Point defects in crystals that contain nitrogen: distance to the site's neighbours and change in volume per atom

The table lists distance to the site's neighbours and change in volume per atom for 9 point defects in crystals that contain nitrogen. All values were calculated at the MACE-MPA-0 level with MACE 0.3.16.

| crystal | crystal structure | defect | mean distance to neighbours (Å) | change in volume (%) |
|---|---|---|---|---|
| VFe2N3 | P3m1 | Mn-doped, cell of 24 atoms | 1.85 | −1.45 |
| Hf2CN | P-3m1 | Ti-doped, cell of 36 atoms | 2.27 | −0.82 |
| TaN | WC type | 5.56% Hf, −2.4% biaxial strain in the (0001) plane | 2.21 | 0.19 |
| MoN | P6_3/mmc | Hf-doped, cell of 72 atoms | 2.22 | 0.75 |
| TaNbN2 | Pmm2 | 12.5% C | 2.23 | 0.75 |
| AlGa7N8 | P3m1 | 12.5% C | 1.99 | 1.02 |
| Y2Sc2AlN5 | Cm | 16.7% Pb | 2.49 | 2.38 |
| ZrTiN2 | P4/mmm | Pb-doped, cell of 32 atoms | 2.44 | 3.64 |
| Si3Ge3N8 | R3 | Se-doped, cell of 28 atoms | 2.29 | 6.47 |

In most cases, the larger the distance to the site's neighbours, the larger the change in volume per atom. Ti-doped Hf2CN and AlGa7N8 with 12.5% C do not follow this tendency. The distance to the site's neighbours of Ti-doped Hf2CN is larger (2.27 Å vs. 1.99 Å), yet its change in volume per atom is smaller than that of AlGa7N8 with 12.5% C (−0.82 % vs. 1.02 %). The tendency also fails for Y2Sc2AlN5 with 16.7% Pb relative to Se-doped Si3Ge3N8. With distance to the site's neighbours values of 2.49 Å and 2.29 Å, Y2Sc2AlN5 with 16.7% Pb has the larger distance to the site's neighbours, whereas its change in volume per atom of 2.38 % is smaller than the value of 6.47 % for Se-doped Si3Ge3N8. Of all entries, Y2Sc2AlN5 with 16.7% Pb has the largest distance to the site's neighbours, at 2.49 Å, and Mn-doped VFe2N3 the smallest, at 1.85 Å. Ti-doped Hf2CN and Se-doped Si3Ge3N8 have nearly the same distance to the site's neighbours (2.27 Å and 2.29 Å) but clearly different change in volume per atom (−0.82 % and 6.47 %).